## Exercise: transverse speed of sound, longitudinal speed of sound, Poisson's ratio and minimum optical phonon frequency of crystals with the half-Heusler structure

Each row of the table is one of 19 crystals with the half-Heusler structure. The columns give transverse speed of sound, longitudinal speed of sound, Poisson's ratio and minimum optical phonon frequency, calculated with r2SCAN and the program GPAW.

```
crystal,transverse speed of sound (km/s),longitudinal speed of sound (km/s),Poisson's ratio,min. optical phonon at Γ (cm⁻¹)
VFeSb,2.954,5.78,0.3234,222.86
NbFeSb,3.201,5.86,0.2871,208.42
NaAlGe,3.381,5.57,0.2081,244.34
LiMgSb,2.266,4.20,0.2950,129.01
YPdBi,2.166,3.99,0.2918,128.43
HfNiGe,2.989,5.21,0.2550,198.96
ZrCoP,3.735,6.77,0.2810,259.37
HfNiSi,3.254,5.68,0.2554,245.05
LiCdBi,1.722,3.07,0.2703,109.78
AlGaCo,2.932,5.82,0.3298,213.83
TaFeSb,2.919,5.26,0.2780,181.18
HfPtSi,2.468,4.76,0.3157,181.89
LiMgAl,1.931,5.13,0.4177,196.58
AlGaCu,3.022,5.53,0.2876,192.70
CaMgGe,3.282,5.46,0.2167,207.23
LiMgSn,1.976,3.87,0.3234,152.77
LuAuSn,2.076,3.78,0.2835,131.57
AlGaAu,1.893,4.16,0.3694,162.20
LiZnP,3.924,6.26,0.1761,230.34
```

Next we compare the minimum optical phonon frequency with the longitudinal speed of sound. Crystals with a higher minimum optical phonon frequency mostly have a higher longitudinal speed of sound as well. NaAlGe and NbFeSb run against this tendency. Although NaAlGe has the higher minimum optical phonon frequency (244.34 cm⁻¹, compared with 208.42 cm⁻¹ for NbFeSb), its longitudinal speed of sound of 5.57 km/s is lower than the 5.86 km/s of NbFeSb. Of all the crystals, ZrCoP has the highest minimum optical phonon frequency, with 259.37 cm⁻¹. At the other end stands LiCdBi, with 109.78 cm⁻¹. Look at VFeSb 222.86 cm⁻¹, NbFeSb 208.42 cm⁻¹, TaFeSb 181.18 cm⁻¹. The crystals differ only in one element, which descends its group. The minimum optical phonon frequency decreases throughout.